Crystals that contain oxygen: density and formation energy

For 13 crystals that contain oxygen, the density and formation energy given here were calculated with SevenNet-0+D3(BJ), using SevenNet. The mean atomic mass is taken from the formula of each crystal, not from the calculations.

```
crystal,density (g/cm³),formation energy (eV/atom),mean atomic mass (u)
TaNO (P2_1/c),10.87,-2.0327,70.32
AgReO4 (I4_1/a),6.88,-1.2912,59.68
In2Cd3GeO8 (Cm),6.57,-1.4135,54.82
Sr4ZrSn3O12 (P4/m),6.02,-2.6387,49.49
SrTi2PbO6 (P4/mmm),6.66,-2.8367,48.65
Sr2ZrSnO6 (Amm2),5.65,-2.8366,48.12
Mg2Cd3O5 (R3m),5.26,-1.6727,46.58
Rb4AlGa3O8 (P-4m2),4.09,-2.0154,44.13
SbPO4 (P2_1/m),4.45,-1.9672,36.12
SnSiO4 (I4_1/a),5.89,-2.1805,35.13
Mg2Zr3TiO10 (Cm),4.19,-3.1678,33.13
SiGeN2O (P2_1),3.74,-1.1998,28.95
Li2Ge2O5 (Ccc2),3.48,-1.9401,26.57
```

Among these crystals, TaNO has the highest density, at 10.87 g/cm³, and Li2Ge2O5 the lowest, at 3.48 g/cm³. As a rule, though with some exceptions, the crystals with the higher mean atomic masses also have the higher densities. Mg2Cd3O5 goes against this trend. Its mean atomic mass is higher than that of SnSiO4, 46.58 u against 35.13 u. Yet its density is lower, 5.26 g/cm³ against 5.89 g/cm³. Although its atoms are heavier, Mg2Cd3O5 is the less dense of the two because they take up more room, 14.712 Å³ per atom against 9.909 Å³ for SnSiO4. Density is the mean atomic mass divided by the volume per atom, so the larger volume accounts for the result.